## Distance to the site's neighbours, density of states near the Fermi level and change in volume per atom of selected point defects in crystals that contain silicon

The distance to the site's neighbours, density of states near the Fermi level and change in volume per atom of 8 point defects in crystals that contain silicon were calculated with PBEsol, using Quantum ESPRESSO, and are collected in the table.

<table>
<tr><th>crystal</th><th>crystal structure</th><th>defect</th><th>mean distance to neighbours (Å)</th><th>DOS within 0.4 eV of the Fermi level (states/eV per atom)</th><th>change in volume (%)</th></tr>
<tr><td>SiSn7</td><td>P-43m</td><td>C-doped, cell of 32 atoms</td><td>2.277</td><td>0.1</td><td>-2.843</td></tr>
<tr><td>Si4GeC3</td><td>P-43m</td><td>25% P</td><td>1.974</td><td>0.1</td><td>-1.939</td></tr>
<tr><td>CoSi2</td><td>fluorite</td><td>25% Ge</td><td>2.350</td><td>0.4</td><td>3.620</td></tr>
<tr><td>TiNbSi4</td><td>C2/m</td><td>25% W</td><td>2.659</td><td>0.4</td><td>-0.645</td></tr>
<tr><td>Mo3Si</td><td>Pm-3n</td><td>4.17% W</td><td>2.824</td><td>0.5</td><td>0.074</td></tr>
<tr><td>Ni3PtSiGe</td><td>P3m1</td><td>25% Pd</td><td>2.525</td><td>0.5</td><td>-0.644</td></tr>
<tr><td>Ni6SiGe</td><td>P4/mmm</td><td>16.7% Al</td><td>2.477</td><td>0.6</td><td>4.542</td></tr>
<tr><td>Zr3Mo3Si2</td><td>R32</td><td>25% Zn, −2% biaxial strain in the (0001) plane</td><td>2.890</td><td>1.0</td><td>0.844</td></tr>
</table>

The density of states near the Fermi level and the distance to the site's neighbours tend to rise together. The tendency does not hold for Ni6SiGe with 16.7% Al and TiNbSi4 with 25% W. Although Ni6SiGe with 16.7% Al has the higher density of states near the Fermi level of the two (0.6 states/eV per atom, 0.4 states/eV per atom), its distance to the site's neighbours of 2.477 Å is smaller than the 2.659 Å of TiNbSi4 with 25% W.